Point defects in crystals that contain sulfur: gap between filled and empty levels and maximum atomic spin moment

We calculated the gap between filled and empty levels and maximum atomic spin moment of 15 point defects in crystals that contain sulfur. The method was LAK, and the program was VASP 6.6.1. Structural relaxation was done separately, using r2SCAN.

```
crystal       crystal structure                                                    defect  gap between filled and empty levels (eV)  max. spin moment of an atom (μB)
InBi2SbTe4S2                  –  Bi-on-Te antisite (site 4 of 4), sheet, cell of 20 atoms                                      0.24                              0.28
Cr2CdS4                  spinel                                Fe-doped, cell of 28 atoms                                      0.70                              3.47
MgCr2S4                  spinel                                                    25% Pd                                      0.00                              3.01
MgAl2S4                  spinel                              Mg vacancy, cell of 27 atoms                                      0.00                              0.31
GeS2                      I-42d                                In-doped, cell of 48 atoms                                      0.00                              0.08
InS                           –                                              25% P, sheet                                      0.23                              0.29
W2Mo2Se3S5                    –                                            11.1% I, sheet                                      0.66                              0.78
HfTiS4                       Pc                                Cl-doped, cell of 24 atoms                                      0.19                              0.80
BiSI                       Pnma                              Bi vacancy, cell of 23 atoms                                      0.56                              0.26
Li2S               antifluorite                                Cd-doped, cell of 48 atoms                                      0.82                              0.25
SnS2                      I-42d                                Sb-doped, cell of 30 atoms                                      0.62                              0.14
W2MoSe2S4                     –                                             25% Fe, sheet                                      0.04                              2.67
MgS                    wurtzite                          H interstitial, cell of 37 atoms                                      2.39                              0.33
Mg2SeS                      R3m       Mg vacancy (next to 3 S and 1 Se), cell of 31 atoms                                      0.41                              0.39
BiSbS3                        –                         Sn-doped, sheet, cell of 20 atoms                                      0.17                              0.27
```

Of all crystals listed, Fe-doped Cr2CdS4 has the largest maximum atomic spin moment (3.47 μB). In-doped GeS2 has the smallest maximum atomic spin moment (0.08 μB). Within this set, the gap between filled and empty levels does not follow the maximum atomic spin moment in any evident way.